The workflow computed band gaps for 10 crystals that contain nitrogen. It used r2SCAN+D3(BJ) as the method and VASP as the program. The results are collected in the following table. PBEsol was used for an earlier relaxation of the crystal structures. The mean atomic mass is not a calculated result. It follows directly from the chemical formula.

```
crystal    structure  band gap (eV)  mean atomic mass (u)
CaGeN2         I-42d          3.347                    35
CdGe2SnN4         Cm          0.474                    54
Ge2SnN4         Imma          1.184                    46
Ga2PN           R-3m          0.000                    46
AlIn3N4        Pm-3m          1.099                    53
CdCN2          I-42d          2.875                    38
Si3Ge3N8          C2          3.559                    30
GaSbAsN          R3m          0.000                    70
SrZn2N2         P2/m          0.000                    49
MgSnN2           R3m          0.000                    43
```

The mean atomic mass and the band gap mostly move in opposite directions. Where the mean atomic mass is higher, the band gap is usually smaller. The tendency does not hold for every pair. For AlIn3N4, the mean atomic mass is higher than for MgSnN2 (53 u and 43 u), but the band gap is larger (1.099 eV and 0.000 eV). The 4 crystals that contain germanium have a mean band gap of 2.141 eV. The other crystals have a mean band gap of 0.662 eV.